# Gap between filled and empty levels and maximum atomic spin moment of point defects in crystals that contain barium

Below are 6 point defects in crystals that contain barium. For each one the gap between filled and empty levels and maximum atomic spin moment were calculated with r2SCAN, using GPAW 26.7.0.

```
crystal	crystal structure	defect	gap between filled and empty levels (eV)	max. spin moment of an atom (μB)
BaO2	I4/mmm	Y-doped, cell of 24 atoms	1.770	0.37
Ba6Ni5O15	R32	Pd-doped, cell of 26 atoms	0.700	1.65
BaI2	P-62m	I interstitial, cell of 28 atoms	0.563	0.26
BaTiO3	Pm	Ti vacancy, cell of 29 atoms	0.000	0.39
Ba3MgNb2O9	P-3m1	16.7% Ti	0.000	0.06
Ba2SrTi3O9	Amm2	Ti vacancy (site 1 of 2), cell of 29 atoms	0.000	0.41
```

Sort the crystals by gap between filled and empty levels. The maximum atomic spin moment then rises and falls without a clear trend.